## Table of density of states near the Fermi level and Fermi velocity for crystals that contain copper

This table collects calculated density of states near the Fermi level and Fermi velocity for 9 crystals that contain copper, obtained with PBE in CP2K. Before these calculations, all structures had been relaxed with PBEsol. The column for mean atomic mass is derived from the formula alone.

| crystal | structure | mean atomic mass (u) | DOS within 0.2 eV of the Fermi level (states/eV per atom) | mean Fermi velocity (×10⁵ m/s) |
|---|---|---|---|---|
| AlCu | P4/nmm | 45.26 | 0.24 | 8.9 |
| AlCu | R-3m | 45.26 | 0.31 | 9.5 |
| AlCuPt | I4mm | 95.20 | 0.37 | 8.3 |
| CuGeTeS | R3m | 73.96 | 0.41 | 7.0 |
| CdCuS2 | P3m1 | 60.02 | 0.53 | 3.6 |
| Co2Cu | CdI2 type | 60.47 | 0.63 | 4.2 |
| TiAlCuRh | P4mm | 60.33 | 0.75 | 3.2 |
| FeCoCu | P3m1 | 59.44 | 1.05 | 2.6 |
| TaCu2W | Heusler | 122.97 | 1.11 | 3.0 |

- Most crystals with a higher Fermi velocity show a lower density of states near the Fermi level, although the pattern is not strict.
- AlCu (R-3m) has a higher Fermi velocity than AlCu (P4/nmm) (9.5 ×10⁵ m/s against 8.9 ×10⁵ m/s), yet its density of states near the Fermi level is higher: 0.31 states/eV per atom against 0.24 states/eV per atom.
- Of all entries, AlCu (R-3m) has the highest Fermi velocity, 9.5 ×10⁵ m/s, and FeCoCu the lowest, 2.6 ×10⁵ m/s.